Calculated density and shear modulus of crystals of three elements

The following table gives calculated values for the density and shear modulus of 7 crystals of three elements. The calculations were carried out in MACE 0.3.16 with MACE-MPA-0.

```
crystal,density (g/cm³),shear modulus (GPa)
TaNb7N8 (P2/m),8.8,78
NiAg2Hg (C2/m),11.5,21
Ti2MnB6 (R-3m),4.9,221
Ca2Bi2O5 (P2_1/c),6.2,18
YScAs2 (P4/mmm),5.1,51
MgCuO2 (Pmn2_1),4.2,28
Ga3As2P (Imm2),4.8,40
```

Among these crystals, the shear modulus is highest for Ti2MnB6 and lowest for Ca2Bi2O5, with values of 221 GPa and 18 GPa respectively. In this table, density and shear modulus show no clear relation to each other.